Calculated mean nearest-neighbour distance, work function and surface energy of films with (001) faces that contain ruthenium

The mean nearest-neighbour distance, work function and surface energy of 8 films with (001) faces that contain ruthenium were computed with r2SCAN in the unnamed code. The table collects the results.

| crystal | crystal structure | film | mean nearest-neighbour distance (Å) | work function (eV) | surface energy (J/m²) |
|---|---|---|---|---|---|
| RuS2(001) | Pnnm | 3.6 Å | 2.200 | 5.483 | 1.1 |
| ThRu2B2(001) | Fddd | 7.5 Å | 2.185 | 3.104 | 2.3 |
| Al2Ru(001) | Fddd | 8.8 Å | 2.557 | 4.528 | 2.1 |
| RuSi(001) | P2_13 | 7.1 Å | 2.406 | 4.645 | 2.3 |
| CaRu4Sn6(001) | I-42m | 9.8 Å | 2.669 | 4.683 | 1.5 |
| RuP3(001) | P-1 | 10.9 Å | 2.216 | 5.222 | 1.9 |
| NiRuGe2(001) | P2_1 | 9.5 Å | 2.375 | 4.549 | 1.9 |
| RuO2(001) | rutile | 6.2 Å | 1.858 | 4.514 | 2.0 |

In general, a larger work function goes with a lower surface energy, with some exceptions. The tendency does not hold for RuSi(001) and RuO2(001). Although the work function of RuSi(001) is larger (4.645 eV against 4.514 eV), its surface energy is higher (2.3 J/m² against 2.0 J/m²). RuSi(001) and CaRu4Sn6(001) are close in work function (4.645 eV, 4.683 eV) but not in surface energy (2.3 J/m², 1.5 J/m²).